Using the unnamed code with r2SCAN, we calculated the mean nearest-neighbour distance, density of states near the Fermi level, work function and surface energy of 8 films with (110) faces. The table summarizes the values.

```
crystal,crystal structure,film,mean nearest-neighbour distance (Å),DOS within 0.2 eV of the Fermi level (states/eV per atom),work function (eV),surface energy (J/m²)
Al2CoRu(110),P4/mmm,10.3 Å,2.47,0.7,4.796,2.440
HfTiSi4(110),F222,8.5 Å,2.51,0.5,4.100,2.204
FeSi(110),CsCl type,13.5 Å,2.33,0.3,4.969,1.877
AlPd(110),P2_13,6.9 Å,2.51,0.4,4.637,1.824
ScInPdPt(110),F-43m,6.9 Å,2.74,0.5,4.192,1.242
SrCu2Sb2(110),P4/nmm,9.0 Å,2.72,0.4,4.079,0.655
IrRuSi2(110),P4/mmm,10.5 Å,2.46,0.3,4.805,0.545
Sn(110),fcc,6.8 Å,3.04,0.4,4.149,0.154
```

At the upper end of the mean nearest-neighbour distance values is Sn(110), with 3.04 Å. At the lower end is FeSi(110), with 2.33 Å. In most cases, a larger work function goes together with a smaller mean nearest-neighbour distance.

One exception: ScInPdPt(110) has a larger work function than HfTiSi4(110) (4.192 eV against 4.100 eV), while the mean nearest-neighbour distance of ScInPdPt(110) is larger (2.74 Å against 2.51 Å). In the comparison of Sn(110) with SrCu2Sb2(110), the tendency is broken as well. The work function is 4.149 eV for Sn(110) and 4.079 eV for SrCu2Sb2(110), so Sn(110) has the larger work function. The mean nearest-neighbour distance of Sn(110) is still larger, with 3.04 Å against 2.72 Å.